The table lists the ionisation energy and minimum direct gap of 16 films with (110) faces, calculated with PBE0@PBE in GPAW 26.7.0. The geometries used here were taken from earlier relaxations with r2SCAN.

```
crystal       crystal structure             film  ionisation energy (eV)  minimum direct gap (eV)
AlAs(110)           zinc blende           12.1 Å                     6.1                    2.926
HfSnS4(110)                Imma            5.2 Å                     7.0                    3.028
Rb2Se(110)         antifluorite           23.0 Å                     4.4                    3.161
SrSe(110)             rock salt           11.0 Å                     5.0                    3.255
CaSe(110)             rock salt           10.4 Å                     5.3                    3.519
Si3Sn(110)                 C2/m  7.7 Å, H-capped                     5.6                    3.597
ZnO(110)            zinc blende            8.0 Å                     7.8                    3.632
SiC(110)            zinc blende  7.7 Å, H-capped                     6.1                    3.802
MgO(110)              rock salt            6.0 Å                     6.4                    4.369
ZnS(110)            zinc blende            7.6 Å                     7.3                    4.373
BN(110)             zinc blende            7.7 Å                     7.9                    5.364
LiSi2N3(110)             Cmc2_1           13.8 Å                     6.7                    6.047
KCl(110)              CsCl type            7.9 Å                     6.9                    6.161
SiO2(110)                 I-42d            7.1 Å                     9.8                    6.418
ZnF2(110)                rutile           13.6 Å                    10.7                    6.458
SiGeO4(110)              C222_1           10.0 Å                     9.7                    6.498
```

Crystals with a larger minimum direct gap generally had a higher ionisation energy, although the trend was not strict. An exception was SiC(110), whose minimum direct gap of 3.802 eV exceeded the 3.028 eV of HfSnS4(110), while its ionisation energy of 6.1 eV was lower than the 7.0 eV of HfSnS4(110). Grouping the crystals showed that the 3 that contain selenium had an average minimum direct gap of 3.312 eV, while the remaining ones had an average of 4.821 eV.